**Data set: formation energy and lattice parameter a of crystals with the half-Heusler structure**

This data set lists the formation energy and lattice parameter a of 15 crystals with the half-Heusler structure. All values were calculated with LDA in GPAW 26.7.0.

| crystal | formation energy (eV/atom) | a (Å) |
|---|---|---|
| VCoSi | -0.65 | 5.324 |
| CoSiGe | -0.38 | 5.415 |
| NiIrSi | -0.01 | 5.449 |
| CoWSi | -0.19 | 5.466 |
| NbNiSi | -0.45 | 5.568 |
| PtRhSi | -0.80 | 5.575 |
| VFeSb | -0.35 | 5.665 |
| TiCoSb | -0.79 | 5.760 |
| TiRhAs | -0.91 | 5.788 |
| TiNiSb | -0.58 | 5.808 |
| HfRhAs | -0.99 | 5.975 |
| ZrRhAs | -1.06 | 5.995 |
| TiPtSn | -0.87 | 6.100 |
| LiInGe | -0.29 | 6.213 |
| InAuGe | 0.07 | 6.327 |

Across the set, lattice parameter a ranges from 5.324 Å for VCoSi to 6.327 Å for InAuGe. Within this table, lattice parameter a and formation energy show no clear relationship. The entries TiRhAs 5.788 Å, ZrRhAs 5.995 Å, HfRhAs 5.975 Å differ in a single element, taken from successive rows of one group. The lattice parameter a does not change in one direction throughout. Taking only the 6 crystals that contain silicon, the mean lattice parameter a comes to 5.466 Å. The other crystals give a mean of 5.959 Å.